This table collects 13 point defects in crystals that contain tin together with their distance to the site's neighbours, density of states near the Fermi level and change in volume per atom. The values come from calculations with PBEsol, run in VASP 6.6.1.

```
crystal     crystal structure                      defect  mean distance to neighbours (Å)  DOS within 0.4 eV of the Fermi level (states/eV per atom)  change in volume (%)
Si5Ge2SnC2                R3m                       25% B                           2.0750                                                        0.2                 1.460
Cu2AuSn3             P6_3/mmc  In-doped, cell of 36 atoms                           2.7631                                                        0.3                -0.152
Sn                   P6_3/mmc                     3.12% P                           2.6737                                                        0.2                -1.264
NiAuSn6Bi2                 C2                    16.7% In                           3.0382                                                        0.5                -0.554
Zr10Sn7                 P-31m  Pb-doped, cell of 34 atoms                           2.8256                                                        0.7                 0.332
Cu3Ag3Sn2                  Pm                    16.7% Ni                           2.7778                                                        0.3                -3.270
SiGe4Sn                  P3m1  Sb-doped, cell of 24 atoms                           2.6422                                                        0.2                 0.721
Mg2CdSnSe4             P4/mmm  Al-doped, cell of 32 atoms                           2.6496                                                        0.1                -0.881
Si3Ge2Sn5                 R3m                      20% Tl                           3.0075                                                        0.4                -2.629
Ti3Sn                P6_3/mmc  Pb-doped, cell of 24 atoms                           2.9453                                                        1.2                 0.547
Cu3Au3Sn2                Amm2                    8.33% Ag                           2.8855                                                        0.3                -0.219
Ni3Cu3Sn2               P-6m2                    11.1% Ag                           2.7011                                                        0.5                 1.865
AuSn                NiAs type                      25% Ti                           2.7824                                                        0.6                -5.055
```

Of all the crystals in the table, NiAuSn6Bi2 with 16.7% In has the largest distance to the site's neighbours, 3.0382 Å, and Si5Ge2SnC2 with 25% B has the smallest, 2.0750 Å. There is a tendency here: a larger distance to the site's neighbours usually goes along with a higher density of states near the Fermi level.

Here is one case that does not fit: the distance to the site's neighbours is 2.8855 Å for Cu3Au3Sn2 with 8.33% Ag and 2.7011 Å for Ni3Cu3Sn2 with 11.1% Ag, while the density of states near the Fermi level is 0.3 states/eV per atom for Cu3Au3Sn2 with 8.33% Ag and 0.5 states/eV per atom for Ni3Cu3Sn2 with 11.1% Ag, so Cu3Au3Sn2 with 8.33% Ag has the lower density of states near the Fermi level of the two. Si3Ge2Sn5 with 20% Tl and Pb-doped Zr10Sn7 are another exception: Si3Ge2Sn5 with 20% Tl has the larger distance to the site's neighbours (3.0075 Å against 2.8256 Å), yet its density of states near the Fermi level is lower than that of Pb-doped Zr10Sn7 (0.4 states/eV per atom against 0.7 states/eV per atom). On average, the distance to the site's neighbours is 2.5749 Å for the 3 crystals that contain germanium and 2.8042 Å for the remaining ones.